# Calculated lattice parameter a, density of states near the Fermi level and formation energy of crystals of space group Immm that contain boron

Using PBEsol in the unnamed plane-wave code, the lattice parameter a, density of states near the Fermi level and formation energy were calculated for 9 crystals of space group Immm that contain boron, and these values make up the table below.

| crystal | a (Å) | DOS within 0.2 eV of the Fermi level (states/eV per atom) | formation energy (eV/atom) |
|---|---|---|---|
| PdW2B2 | 3.2178 | 0.313 | -0.259 |
| LaCr2B6 | 3.0704 | 0.435 | -0.579 |
| YCr2B6 | 3.0493 | 0.422 | -0.622 |
| NiW2B2 | 3.1822 | 0.306 | -0.504 |
| ThCr2B6 | 3.0895 | 0.350 | -0.646 |
| CoW2B2 | 3.1618 | 0.472 | -0.528 |
| WB4 | 2.9564 | 0.079 | -0.162 |
| MoB4 | 2.9409 | 0.082 | -0.214 |
| CrB4 | 2.8289 | 0.101 | -0.347 |

In most cases, the crystals with a higher density of states near the Fermi level are the ones whose formation energy is lower, so the two properties tend to change in opposite directions. CoW2B2 does not follow this trend, however: its density of states near the Fermi level is higher than that of ThCr2B6 (0.472 states/eV per atom against 0.350 states/eV per atom), yet its formation energy, -0.528 eV/atom, is higher than the -0.646 eV/atom of ThCr2B6.